For 6 crystals of space group I4/m that contain oxygen, we calculated the electronic permittivity, lattice parameter c and minimum direct gap with LDA in VASP, and the results are listed in the table.

| crystal | electronic relative permittivity | c (Å) | minimum direct gap (eV) |
|---|---|---|---|
| Ca2TiSnO6 | 4.950 | 7.875 | 3.311 |
| Sr2TiSnO6 | 4.940 | 7.967 | 3.212 |
| Sr2HfTiO6 | 5.267 | 7.986 | 2.786 |
| TiSnPb2O6 | 7.108 | 8.013 | 2.314 |
| Ba2CaMoO6 | 4.935 | 8.335 | 2.298 |
| Ba2CaWO6 | 4.625 | 8.359 | 2.933 |

The largest lattice parameter c in the table belongs to Ba2CaWO6, at 8.359 Å, and the smallest to Ca2TiSnO6, at 7.875 Å. Compare minimum direct gap and lattice parameter c and you find that the larger the minimum direct gap, the smaller the lattice parameter c, in most but not all cases. A counterexample is Ba2CaWO6, which has a larger minimum direct gap than TiSnPb2O6 (2.933 eV against 2.314 eV) and still a lattice parameter c that is larger (8.359 Å against 8.013 Å). Averaged over the 3 crystals that contain tin, the lattice parameter c is 7.952 Å, compared with 8.227 Å for the remaining ones.